For 19 crystals of space group P2/m, we calculated the mean nearest-neighbour distance, Young's modulus and Debye temperature with MACE-MPA-0, using MACE, and the results are collected in the table below.

```
crystal      mean nearest-neighbour distance (Å)  Young's modulus (GPa)  elastic Debye temperature (K)
ScAl2InN4                                  2.127                    319                            736
Sc5InN6                                    2.246                    335                            763
Al2CuRh                                    2.561                    151                            408
CoNi2Cu                                    2.487                    226                            465
MnFePd3Pt3                                 2.757                    210                            322
MnNiPdPt                                   2.678                    187                            333
LiZnGa2                                    2.753                     35                            203
TiTa5Ru6                                   2.661                    245                            346
In2NiCu                                    2.642                    101                            279
AgAuRh2                                    2.792                    165                            286
HfTa2NbN4                                  2.207                    170                            327
NiPt7                                      2.731                    170                            242
Ni7Pd                                      2.488                    237                            459
Al5Ag                                      2.836                     60                            306
Ta2VMn                                     2.631                    212                            336
Nb12AlAgPt2                                2.653                    201                            362
Ru5Si3Ge2                                  2.545                    274                            469
YScAlN3                                    2.222                    274                            695
HfTiV2N4                                   2.099                    295                            579
```

There is a broad tendency for the Debye temperature to be lower in crystals whose mean nearest-neighbour distance is larger. Compare Al2CuRh with HfTa2NbN4. The mean nearest-neighbour distance is larger for Al2CuRh (2.561 Å against 2.207 Å), but the Debye temperature of Al2CuRh is higher (408 K against 327 K). The comparison of Sc5InN6 with HfTiV2N4 departs from the tendency as well, since Sc5InN6 has the larger mean nearest-neighbour distance, 2.246 Å compared with 2.099 Å, while its Debye temperature is higher, at 763 K against 579 K. With an almost equal mean nearest-neighbour distance, 2.207 Å for HfTa2NbN4 and 2.222 Å for YScAlN3, the two crystals still differ clearly in their Debye temperature: 327 K against 695 K.